# Maximum atomic spin moment and formation energy of crystals that contain sodium

For 10 crystals that contain sodium, the table gives the maximum atomic spin moment and formation energy. These are calculated values, obtained with PBE+U in VASP 6.6.1.

```
crystal      structure  max. spin moment of an atom (μB)  formation energy (eV/atom)
NaV3S2O14          R32                               0.0                      -2.084
NaNiSn3O8           Cm                               1.4                      -1.817
NaNiGe2O6         C2/c                               1.6                      -1.814
Na4NiCu3F12      Im-3m                               1.8                      -2.334
NaBe3NiF9        P-6c2                               1.9                      -3.233
Na4CrO4            P-1                               2.0                      -1.914
RbNa2Co2F7        Fmmm                               2.8                      -2.661
RbNa3Mn2F12      P-4m2                               3.0                      -2.795
Na4MnFe3O8        P2/m                               4.3                      -1.855
Na2MnCr2O7     P-42_1m                               4.5                      -1.906
```

The maximum atomic spin moment is largest for Na2MnCr2O7, at 4.5 μB, and smallest for NaV3S2O14, at 0.0 μB. Knowing the maximum atomic spin moment of a crystal in this table tells us little about its formation energy.